The numbers below are calculated, not measured: electron affinity, ionisation energy and band gap for 11 films that contain indium, obtained with HSE06 in VASP. The crystal structures were relaxed beforehand with PBEsol, not with the method used for these values.

| crystal | crystal structure | film | electron affinity (eV) | ionisation energy (eV) | band gap (eV) |
|---|---|---|---|---|---|
| Sc2GaInO6(10-10) | P-3m1 | 11.7 Å | 2.93 | 6.329 | 3.4 |
| AlGaInAs3(11-20) | P3m1 | 4.1 Å | 3.37 | 5.726 | 2.4 |
| InP(10-10) | wurtzite | 7.2 Å | 3.64 | 5.562 | 1.9 |
| In2AsP(11-20) | R3m | 8.4 Å | 3.66 | 5.433 | 1.8 |
| Ga2InSb3(11-20) | P3m1 | 8.8 Å | 3.76 | 4.953 | 1.2 |
| InAlSb2(11-20) | R3m | 9.0 Å | 3.78 | 5.116 | 1.3 |
| AlGaInSb3(11-20) | P3m1 | 8.9 Å | 3.79 | 5.082 | 1.3 |
| In2CuPS2(100) | I-4m2 | 4.0 Å | 3.82 | 5.713 | 1.9 |
| Al2In2PN3(010) | Cm | 8.8 Å | 4.05 | 5.952 | 1.9 |
| Al5InAs6(010) | Cm | 18.3 Å | 4.14 | 5.688 | 1.5 |
| InCuSe2(110) | I-42d | 6.1 Å | 4.33 | 5.783 | 1.5 |

If you sort by band gap, Sc2GaInO6(10-10) comes out on top with 3.4 eV and Ga2InSb3(11-20) at the bottom with 1.2 eV. There is a general tendency for the ionisation energy to be higher when the band gap is larger, but it is a tendency, not a strict rule. Compare InP(10-10) with InCuSe2(110). Although InP(10-10) has the larger band gap, 1.9 eV against 1.5 eV, its ionisation energy of 5.562 eV is lower than that of InCuSe2(110), 5.783 eV. AlGaInAs3(11-20) and Al2In2PN3(010) are also an exception. The band gap of AlGaInAs3(11-20) (2.4 eV) is larger than that of Al2In2PN3(010) (1.9 eV), and still the ionisation energy of AlGaInAs3(11-20) (5.726 eV) is lower than the 5.952 eV of Al2In2PN3(010).